The table below lists the band gap and volume per atom of 8 crystals of space group P-3m1 that contain carbon, calculated with LDA in VASP. The mean atomic mass is included for comparison. It follows from the formula and was not calculated.

| crystal | band gap (eV) | volume per atom (Å³) | mean atomic mass (u) |
|---|---|---|---|
| Ti3CN2 | 0.000 | 9.33 | 30.60 |
| Na2PdC2 | 0.665 | 17.01 | 35.28 |
| Ti4V2CN | 0.000 | 12.32 | 39.92 |
| K2PdC2 | 1.346 | 22.20 | 41.73 |
| TiNbAlC | 0.000 | 13.75 | 44.94 |
| Rb2PdC2 | 1.511 | 24.50 | 60.28 |
| TiAlWC | 0.000 | 13.02 | 67.67 |
| Cs2PdC2 | 1.553 | 26.99 | 79.25 |

Where the volume per atom is larger, the band gap is mostly larger as well. The 4 crystals that contain palladium have a mean band gap of 1.269 eV, and the others one of 0.000 eV.

With LDA, the calculated band gaps tend to be smaller than those found by measurement.